Crystals of space group C2/m: formation energies

Below you'll find 7 crystals of space group C2/m with their formation energies. These are calculated values. The method was PBE+D3(BJ), run in GPAW 26.7.0. The mean atomic mass is simply taken from the composition.

| crystal | mean atomic mass (u) | formation energy (eV/atom) |
|---|---|---|
| MgZnCl4 | 38.58 | -1.610 |
| Nb5S8 | 55.46 | -1.283 |
| MoTeSe | 100.84 | -0.473 |
| Sb4Te4SeS | 110.85 | -0.202 |
| GaSbTe2Se | 105.13 | -0.196 |
| As2Te3 | 106.53 | -0.014 |
| CdTe3N | 101.84 | 0.360 |

The highest formation energy belongs to CdTe3N, with 0.360 eV/atom. The lowest belongs to MgZnCl4, with -1.610 eV/atom. Crystals with a higher mean atomic mass mostly have a higher formation energy as well. It is a tendency, not a strict rule. Sb4Te4SeS and CdTe3N go against this. Sb4Te4SeS has the higher mean atomic mass, 110.85 u against 101.84 u. Yet its formation energy is lower, -0.202 eV/atom against 0.360 eV/atom. With 100.84 u and 101.84 u, MoTeSe and CdTe3N are close in mean atomic mass. In formation energy they are not, at -0.473 eV/atom against 0.360 eV/atom.